On the net spin moment per atom, degree of spin polarisation near the Fermi level, Fermi velocity and density of states near the Fermi level of crystals that contain cobalt

In this section we turn to 11 crystals that contain cobalt, whose net spin moment per atom, degree of spin polarisation near the Fermi level, Fermi velocity and density of states near the Fermi level were calculated with LDA using CP2K 2026.2 and are set out in the table below.

```
crystal     structure  net moment per atom (μB)  degree of spin polarisation (%)  mean Fermi velocity (×10⁵ m/s)  DOS within 0.2 eV of the Fermi level (states/eV per atom)
MnCoS    half-Heusler                       1.3                            99.89                             2.5                                                       0.61
CoS            P4/nmm                       0.1                            21.52                             2.6                                                       0.97
CdCoTe2           R3m                       0.5                            39.50                             2.8                                                       0.83
MnCo        CsCl type                       2.0                            79.63                             3.0                                                       0.92
CoCu          WC type                       0.8                            67.91                             3.2                                                       1.03
AlCo             R-3m                       0.3                            29.14                             3.4                                                       0.91
FeCo             Cmmm                       2.2                            64.82                             3.7                                                       0.86
Al2Co           P-3m1                       0.1                             3.78                             4.7                                                       0.58
Al2Co       CdI2 type                       0.1                             5.45                             4.8                                                       0.58
MnCo2Si       Heusler                       1.2                            97.24                             5.4                                                       0.29
Al2CoAg        P4/mmm                       0.1                             3.14                             6.0                                                       0.36
```

Among these crystals the Fermi velocity is highest for Al2CoAg, at 6.0 ×10⁵ m/s, and lowest for MnCoS, at 2.5 ×10⁵ m/s. Comparing the Fermi velocity with the density of states near the Fermi level, one finds that a higher Fermi velocity goes with a lower density of states near the Fermi level in most of the table. Compare CoCu and MnCoS. Although the Fermi velocity of CoCu is higher (3.2 ×10⁵ m/s against 2.5 ×10⁵ m/s), its density of states near the Fermi level (1.03 states/eV per atom) is higher than the 0.61 states/eV per atom of MnCoS. The 4 crystals that contain aluminium have a mean Fermi velocity of 4.7 ×10⁵ m/s, whereas the others average 3.3 ×10⁵ m/s.